Calculated band gaps of crystals that contain germanium

The table below lists the band gaps of 17 crystals that contain germanium, as calculated with revPBE in ABINIT 10.8.3. The geometries entering the workflow had already been relaxed using PBE, not the method of the property calculations. While the other values are calculated, the mean atomic mass is simply obtained from the chemical formula. The measured band gaps are usually larger than those calculated with revPBE.

| crystal | structure | mean atomic mass (u) | band gap (eV) |
|---|---|---|---|
| Si5GeN8 | Pm | 23.22 | 4.00 |
| Mg2SiGeN4 | Pc | 25.67 | 3.39 |
| Si7Ge | P-43m | 33.65 | 0.47 |
| GeO2 | P6_222 | 34.88 | 3.14 |
| Si3Ge | R3m | 39.22 | 0.61 |
| Zr2HfGeO8 | Cm | 46.80 | 3.47 |
| Si4Ge3SnC2 | Cm | 47.30 | 0.00 |
| HfGeSn2O8 | Cm | 51.38 | 1.91 |
| Y2GeS4 | I-4m2 | 54.10 | 1.27 |
| Si5Ge8Sn3 | Cm | 67.35 | 0.00 |
| Hf5GeN8 | Pm | 76.94 | 1.36 |
| SiGeSn2 | Imm2 | 84.53 | 0.00 |
| SiGe3Pb2 | P3m1 | 110.06 | 0.00 |
| PdPtGe2 | Pmc2_1 | 111.69 | 0.00 |
| Ge2SnPb | R3m | 117.79 | 0.00 |
| Cs2GeSnI6 | P4/m | 121.86 | 0.50 |
| PtGe | Pnma | 133.86 | 0.00 |

A similar mean atomic mass, 46.80 u for Zr2HfGeO8 and 47.30 u for Si4Ge3SnC2, does not lead to a similar band gap here: the values are 3.47 eV and 0.00 eV. For most pairs of crystals in the table, the one whose mean atomic mass is higher has the smaller band gap.

The tendency does not hold for HfGeSn2O8 and Si7Ge. Here the crystal with the higher mean atomic mass is HfGeSn2O8 (51.38 u against 33.65 u), but the band gap of HfGeSn2O8 (1.91 eV) is larger than that of Si7Ge (0.47 eV). The 3 crystals that contain nitrogen have a mean band gap of 2.92 eV, while the remaining crystals average 0.81 eV.